**Computed mean nearest-neighbour distance and density of states near the Fermi level for a set of films that contain niobium**

Using the unnamed code with PBEsol, I calculated the mean nearest-neighbour distance and density of states near the Fermi level of 10 films that contain niobium, and these are the values.

<table>
<tr><th>crystal</th><th>crystal structure</th><th>film</th><th>mean nearest-neighbour distance (Å)</th><th>DOS within 0.2 eV of the Fermi level (states/eV per atom)</th></tr>
<tr><td>Ta2NbC3(001)</td><td>Immm</td><td>18.9 Å</td><td>2.19</td><td>0.4</td></tr>
<tr><td>Zr3Nb2C5(110)</td><td>–</td><td>8 Å, Nb at the surface</td><td>2.21</td><td>0.5</td></tr>
<tr><td>NbAl5Ni2(100)</td><td>I4/mmm</td><td>5.9 Å</td><td>2.46</td><td>0.5</td></tr>
<tr><td>TaNbN2(11-20)</td><td>P-6m2</td><td>7.4 Å</td><td>2.09</td><td>0.5</td></tr>
<tr><td>NbMoAs2(10-10)</td><td>P-3m1</td><td>14.4 Å</td><td>2.51</td><td>0.5</td></tr>
<tr><td>Nb3Si3GeAs2(100)</td><td>–</td><td>10 Å, Ge at the surface</td><td>2.57</td><td>0.6</td></tr>
<tr><td>Nb2AlC(10-10)</td><td>P6_3/mmc</td><td>8.0 Å</td><td>2.28</td><td>0.6</td></tr>
<tr><td>TaNb3Ru4(010)</td><td>–</td><td>12 Å, Nb at the surface</td><td>2.61</td><td>0.9</td></tr>
<tr><td>Ta5Nb2W5Mo3(100)</td><td>–</td><td>8 Å, Nb at the surface</td><td>2.60</td><td>1.1</td></tr>
<tr><td>Ta6Nb(10-10)</td><td>R-3</td><td>10.6 Å</td><td>2.75</td><td>1.3</td></tr>
</table>

In general, where the mean nearest-neighbour distance is larger, the density of states near the Fermi level tends to be higher too. NbMoAs2(10-10) and Nb2AlC(10-10) go against this. NbMoAs2(10-10) has the larger mean nearest-neighbour distance of the two (2.51 Å against 2.28 Å), but its density of states near the Fermi level of 0.5 states/eV per atom is lower than the 0.6 states/eV per atom of Nb2AlC(10-10). For the 5 crystals that contain tantalum, the density of states near the Fermi level averages 0.8 states/eV per atom, while the others average 0.5 states/eV per atom. Of all entries, Ta6Nb(10-10) shows the highest density of states near the Fermi level, at 1.3 states/eV per atom, while the lowest density of states near the Fermi level belongs to Ta2NbC3(001), at 0.4 states/eV per atom.